Using GPAW at the PBE0@PBE level, we have calculated the maximum atomic spin moment and gap between filled and empty levels of 16 point defects in crystals that contain silicon, and the table below sets them side by side. All crystal structures had first been relaxed with r2SCAN, and the calculations were then carried out on those structures.

```
crystal,crystal structure,defect,max. spin moment of an atom (μB),gap between filled and empty levels (eV)
SiGeO4,C222_1,"N-doped, cell of 24 atoms",0.295,3.8
Cs2SiF6,Fm-3m,"F vacancy, cell of 35 atoms",0.220,3.4
Li2SiO3,Cmc2_1,"Si vacancy, cell of 35 atoms",0.560,3.2
Si2GeN4,Pm,"Sb-doped, cell of 28 atoms",0.168,2.0
Hf2SiGeO8,I-4,"Ta-doped, cell of 24 atoms",0.721,3.1
La2Si2O7,P2_1/m,"Cl-doped, cell of 44 atoms",0.129,1.6
Si2N2O,Cmc2_1,"Sb-doped, cell of 30 atoms",0.199,2.3
SiGeN2O,Cc,"N vacancy (next to 2 Ge and 1 Si), cell of 29 atoms",0.179,2.0
Si2GeO6,C2,25% Ga,0.142,0.8
SiGe5N8,I-4,"N interstitial, cell of 29 atoms",0.174,2.4
SiO2,C2/c,"P-doped, cell of 24 atoms",0.328,3.0
Si5GeN8,Pm,"C-doped, cell of 28 atoms",0.225,2.7
Mg2SiO4,P-3m1,"F-doped, cell of 42 atoms",0.299,2.8
YTaSi2O8,I-4,"Si vacancy (site 1 of 2), cell of 23 atoms",0.432,2.0
SnSiO4,Cmmm,25% N,0.313,3.5
Si3Ge3N8,R3,"N vacancy (next to 1 Ge and 2 Si), cell of 27 atoms",0.195,1.7
```

In most cases, a crystal with a larger maximum atomic spin moment also has a larger gap between filled and empty levels, though this should be read as a tendency rather than a strict rule. Looking closely, the Si vacancy in YTaSi2O8 and the F vacancy in Cs2SiF6 do not fit the pattern. The maximum atomic spin moment is 0.432 μB for the Si vacancy in YTaSi2O8 and 0.220 μB for the F vacancy in Cs2SiF6, while the gap between filled and empty levels is 2.0 eV for the Si vacancy in YTaSi2O8 and 3.4 eV for the F vacancy in Cs2SiF6, so the gap between filled and empty levels of the Si vacancy in YTaSi2O8 is smaller.